Below are the calculated band gap, effective hole mass and effective electron mass of 10 crystals that contain magnesium. The calculations used WC as implemented in GPAW. The band gaps obtained with WC are usually somewhat smaller than the measured ones.

```
crystal        structure  band gap (eV)  hole mass (mₑ)  electron mass (mₑ)
MgCl2             rutile           4.57           1.459               0.364
MgBeC       half-Heusler           0.88           0.411               0.284
Ca2MgSe3           P-3m1           2.07           0.401               0.406
Ca2MgTe3           P-3m1           1.52           0.333               0.373
BaMg2P2            P-3m1           1.05           0.325               0.378
Mg3P2              P-3m1           1.15           0.296               0.335
MgCd2Se3            P3m1           0.92           0.240               0.093
Mg3AsP              P3m1           1.04           0.234               0.325
Mg2HgTe2Se         I-4m2           0.78           0.232               0.091
MgCd2Te3            P3m1           1.04           0.215               0.089
```

As a rule, though not without exceptions, the band gap is larger for crystals whose effective electron mass is larger. The tendency does not hold for MgBeC and MgCd2Te3. Although the effective electron mass of MgBeC is larger (0.284 mₑ compared with 0.089 mₑ), its band gap of 0.88 eV is smaller than the 1.04 eV of MgCd2Te3. The same kind of deviation appears for BaMg2P2 and MgCl2. With 0.378 mₑ, BaMg2P2 has the larger effective electron mass of the two (against 0.364 mₑ for MgCl2), and yet its band gap of 1.05 eV is smaller than the value of 4.57 eV for MgCl2. The band gap ranges from 0.78 eV for Mg2HgTe2Se to 4.57 eV for MgCl2.